Listed below are the density and shear modulus of 18 crystals that contain antimony, as obtained from calculations at the PET-OMat-S level with UPET.

| crystal | density (g/cm³) | shear modulus (GPa) |
|---|---|---|
| Co2SbAsSe2 (P2_1) | 7.615 | 73 |
| Fe3NiSb3As5 (Pm) | 7.613 | 55 |
| Gd3SbC (Pm-3m) | 8.361 | 50 |
| AlGa3SbP3 (Pmm2) | 4.095 | 41 |
| AlGa3SbAs2P (Cm) | 4.564 | 37 |
| Ni3Sn2BiSb (Pm) | 9.235 | 37 |
| Al7Sb4P3 (Imm2) | 3.529 | 33 |
| AlGa2Sb2P (I-4m2) | 4.539 | 32 |
| GaIn2SbAsP (Pc) | 5.074 | 22 |
| AlCdSbS (R3m) | 4.328 | 22 |
| AlIn6Sb4P3 (R3m) | 4.932 | 22 |
| Al2Ga3In3Sb8 (P3m1) | 5.049 | 22 |
| MgSiSbAs (P-4) | 3.802 | 21 |
| Ga3In4Sb7 (R3m) | 5.341 | 20 |
| LaSmSb2Te2 (P4mm) | 7.167 | 16 |
| GaIn4Sb4As (R-3m) | 6.736 | 14 |
| AgAu2Sb (P-6m2) | 11.590 | 11 |
| InTlSbN (P3m1) | 7.760 | 6 |

AgAu2Sb shows the highest density in the set, 11.590 g/cm³, while the lowest density, 3.529 g/cm³, is found for Al7Sb4P3. Within this set, the shear modulus offers no reliable guide to the density.